## Crystals that contain zinc: density and band gap

The table below lists density and band gap for 9 crystals that contain zinc, all calculated at the PBEsol level with the unnamed plane-wave code.

```
crystal      structure  density (g/cm³)  band gap (eV)
ZnAu              Pmma             14.2            0.0
ZnCuAgSnS4         I-4              4.8            0.0
ZnSe         NiAs type              6.5            0.0
EuZn2Sb2         P-3m1              6.9            0.0
ZnSiSbAs    I2_12_12_1              5.0            0.3
ZnSiSb2          I-42d              5.2            0.5
ZnSiAs2          I-42d              4.7            1.0
Zn2SeS              Cm              4.8            1.7
MgZnS2             R3m              3.1            2.4
```

For the rest of the table the mean band gap is 0.3 eV, whereas the 3 crystals that contain sulfur average 1.4 eV. Crystals with a higher density mostly have a smaller band gap, though not in every case. The trend does not hold for ZnSiSb2 and ZnCuAgSnS4. Although ZnSiSb2 has the higher density (5.2 g/cm³ against 4.8 g/cm³), its band gap is larger: 0.5 eV against 0.0 eV.